For 16 crystals that contain oxygen, the mean nearest-neighbour distance and density were calculated with rigid-ion Morse. The calculations were run in LAMMPS 22 Jul 2025, and the results are collected in the table. Unlike the other columns, the mean atomic mass follows directly from the formula.

| crystal | mean nearest-neighbour distance (Å) | density (g/cm³) | mean atomic mass (u) |
|---|---|---|---|
| ZrSi3O8 (R3m) | 1.6381 | 2.052 | 25.3 |
| TiO2 (P6_422) | 1.7805 | 2.303 | 26.6 |
| Si6GeSnO16 (C2/m) | 1.8021 | 4.791 | 25.7 |
| Ca2SiO4 (Pnma) | 1.8127 | 2.949 | 24.6 |
| SiGeO4 (Immm) | 1.8344 | 5.131 | 27.5 |
| Ba2ZnGe2O7 (P-42_1m) | 1.8917 | 4.932 | 49.8 |
| Zr2SiSnO8 (Pmmm) | 1.9522 | 5.504 | 38.1 |
| TiO2 (P4_2/mnm) | 1.9561 | 4.223 | 26.6 |
| MgZn2O3 (C222_1) | 1.9667 | 4.759 | 33.8 |
| MnZn2O3 (Imm2) | 1.9788 | 5.235 | 38.9 |
| MgO (Pm-3n) | 1.9965 | 2.230 | 20.2 |
| Zr2GeO6 (I4/mmm) | 2.1553 | 6.215 | 39.0 |
| Sr4Zr3TiO12 (Im-3m) | 2.1978 | 5.190 | 43.2 |
| CaMnO2 (P4/mmm) | 2.3220 | 4.212 | 31.8 |
| SrO (zinc blende) | 2.4693 | 3.711 | 51.8 |
| Ba2Sr2CaO5 (Cm) | 2.4914 | 5.319 | 57.0 |

For Zr2GeO6, a density of 6.215 g/cm³ is calculated, which is the highest in the table. The lowest density is that of ZrSi3O8, 2.052 g/cm³. In general, the mean atomic mass is higher where the density is higher. An exception is found for SiGeO4 and SrO: the density of SiGeO4 is higher (5.131 g/cm³ against 3.711 g/cm³), yet its mean atomic mass is lower (27.5 u against 51.8 u). For SrO and SiGeO4, the ordering in density is set by the volume per atom. The atoms of SrO take up more room (23.18 Å³ against 8.88 Å³), and this outweighs their higher mass, since density is the ratio of the two. Averaged over the 4 crystals that contain germanium, the density is 5.267 g/cm³. For the remaining crystals, the average is 3.974 g/cm³. Although the density is nearly the same for SiGeO4 (5.131 g/cm³) and Sr4Zr3TiO12 (5.190 g/cm³), their mean atomic mass is not: 27.5 u for SiGeO4, 43.2 u for Sr4Zr3TiO12.